**Computed elastic constant C11, maximum zone-centre phonon frequency without LO shift and shear modulus of crystals that contain nickel**

Calculations with PBEsol in VASP supplied the elastic constant C11, maximum zone-centre phonon frequency without LO shift and shear modulus shown for the 7 crystals that contain nickel in this table.

```
crystal      structure  C11 (GPa)  max. phonon at Γ, no LO shift (cm⁻¹)  shear modulus (GPa)
ZrInNi2        Heusler        213                                 202.3                   61
Ni2AgGe        Heusler        181                                 226.4                   10
MgNiBi    half-Heusler        132                                 230.9                   39
In2Ni3Sb        P6/mmm        191                                 255.4                   48
NiSb         NiAs type        197                                 264.1                   57
ScNiP     half-Heusler        241                                 317.2                   77
Al2GaNi2          P3m1        258                                 369.4                   90
```

Sorting the table by shear modulus shows the elastic constant C11 changing in the same direction in most cases, if not in all. Compare MgNiBi with Ni2AgGe. The former has the higher shear modulus, 39 GPa against 10 GPa, but its elastic constant C11 is lower, 132 GPa against 181 GPa. At 90 GPa, the shear modulus of Al2GaNi2 is the highest listed, whereas that of Ni2AgGe, at 10 GPa, is the lowest.